Values: minimum direct gaps of 14 crystals that contain silver, obtained from SCAN calculations run in VASP 6.6.1. Each structure was first relaxed with PBEsol. No calculation is needed for the mean atomic mass: the formula gives it.

| crystal | structure | mean atomic mass (u) | minimum direct gap (eV) |
|---|---|---|---|
| GaAgO2 | P6_3/mmc | 52.40 | 2.33 |
| In2CuAgCl8 | P-4 | 57.05 | 1.54 |
| Cr2AgBiO8 | I-4 | 45.74 | 1.45 |
| Ag2S | Cmcm | 82.60 | 1.38 |
| AgTcO4 | I4_1/a | 44.81 | 1.65 |
| KLiAgI3 | Pmm2 | 89.10 | 3.04 |
| Cs2GaAgCl6 | Fm-3m | 65.61 | 1.20 |
| LiNb2AgO6 | R32 | 39.66 | 1.61 |
| Sc2CuAgCl8 | P-4 | 45.41 | 2.58 |
| Cs2InAgCl6 | Fm-3m | 70.12 | 1.34 |
| Ag4TeO5 | P-1 | 63.91 | 0.28 |
| Cs2AgBiCl6 | Fm-3m | 79.54 | 2.98 |
| TaNbAg2O6 | R-3 | 58.56 | 1.80 |
| AlGaAg2O4 | P-3m1 | 47.06 | 2.76 |

The minimum direct gap ranges from 0.28 eV for Ag4TeO5 to 3.04 eV for KLiAgI3. The mean atomic mass does not follow the minimum direct gap in any clear way here.